Each row is one of 10 crystals that contain indium. The columns give volume per atom and Fermi velocity. Every value was calculated with LDA, using GPAW.

| crystal | volume per atom (Å³) | mean Fermi velocity (×10⁵ m/s) |
|---|---|---|
| YIn (CsCl type) | 24.45 | 4.04 |
| ScInPd2 (Heusler) | 16.50 | 6.43 |
| InSi (zinc blende) | 26.19 | 7.25 |
| LuInPd2 (Heusler) | 17.51 | 7.39 |
| Li2InRh (F-43m) | 14.58 | 7.74 |
| In3Sb (Pmm2) | 25.12 | 7.79 |
| SrIn2 (P6/mmm) | 27.39 | 7.83 |
| MgIn2 (I4/mmm) | 22.39 | 11.22 |
| Li2InCd (F-43m) | 17.44 | 11.28 |
| In2Cu (antifluorite) | 19.50 | 12.93 |

For Fermi velocity, In2Cu leads with 12.93 ×10⁵ m/s. YIn comes last with 4.04 ×10⁵ m/s. There is no clear pattern between the Fermi velocity and the volume per atom in this data. Compare Li2InRh and In3Sb. Their Fermi velocities are 7.74 ×10⁵ m/s and 7.79 ×10⁵ m/s, nearly equal. Their volumes per atom are 14.58 Å³ and 25.12 Å³, clearly apart.